Below are the maximum zone-centre phonon frequency without LO shift and band gap of 12 crystals that contain sulfur. All values were calculated with PBEsol in SIESTA 5.4.2.

| crystal | structure | max. phonon at Γ, no LO shift (cm⁻¹) | band gap (eV) |
|---|---|---|---|
| MoS2O9 | P4/mmm | 848.6 | 0.00 |
| CaSnSO2 | P4/mmm | 688.8 | 0.00 |
| LuTaS2 | P-6m2 | 414.5 | 0.00 |
| MoSO | half-Heusler | 401.7 | 0.00 |
| TiS | WC type | 383.4 | 0.00 |
| Li4InAg3S4 | P-43m | 362.0 | 0.98 |
| ScGaSeS2 | P2/m | 362.0 | 0.00 |
| InS | I4/mcm | 330.2 | 0.00 |
| LiInS2 | R-3m | 319.9 | 1.54 |
| Hg4Se3S | P3m1 | 262.4 | 0.00 |
| MgS | rock salt | 255.0 | 2.67 |
| Rb2S | antifluorite | 159.3 | 2.10 |

The lowest maximum zone-centre phonon frequency without LO shift in the table belonged to Rb2S (159.3 cm⁻¹), the highest to MoS2O9 (848.6 cm⁻¹). As a tendency, crystals with a higher maximum zone-centre phonon frequency without LO shift showed a smaller band gap. This did not hold for Li4InAg3S4 and Hg4Se3S. Li4InAg3S4 had a higher maximum zone-centre phonon frequency without LO shift (362.0 cm⁻¹, against 262.4 cm⁻¹ for Hg4Se3S), and yet its band gap was larger: 0.98 eV against 0.00 eV. The mean maximum zone-centre phonon frequency without LO shift was 646.4 cm⁻¹ for the 3 crystals that contain oxygen, against 316.5 cm⁻¹ for the rest.